### Crystals that contain bismuth: volume per atom and minimum direct gap

The following table gives calculated values of volume per atom and minimum direct gap for 8 crystals that contain bismuth. All calculations used PBEsol and were run in GPAW.

```
crystal             volume per atom (Å³)  minimum direct gap (eV)
ScAl2BiO6 (I-42m)                  10.07                      2.6
Sr2NbBiO6 (I4/m)                   14.57                      2.1
InBiO3 (R-3)                       14.28                      1.6
LiBiS2 (Amm2)                      21.98                      1.5
Cu3BiS3 (R-3)                      18.05                      0.7
Ca3BiP (Pm-3m)                     30.83                      0.2
NaBiTe2 (I4_1/amd)                 31.43                      0.4
Cs2NaBiF6 (Fm-3m)                  19.12                      5.1
```

Crystals with a larger minimum direct gap tend to have a smaller volume per atom. The trend does not hold for every pair. Cs2NaBiF6 has the larger minimum direct gap (5.1 eV against 1.6 eV), yet its volume per atom is larger than that of InBiO3 (19.12 Å³ against 14.28 Å³). The largest volume per atom in the table belongs to NaBiTe2, with 31.43 Å³. The smallest belongs to ScAl2BiO6, with 10.07 Å³.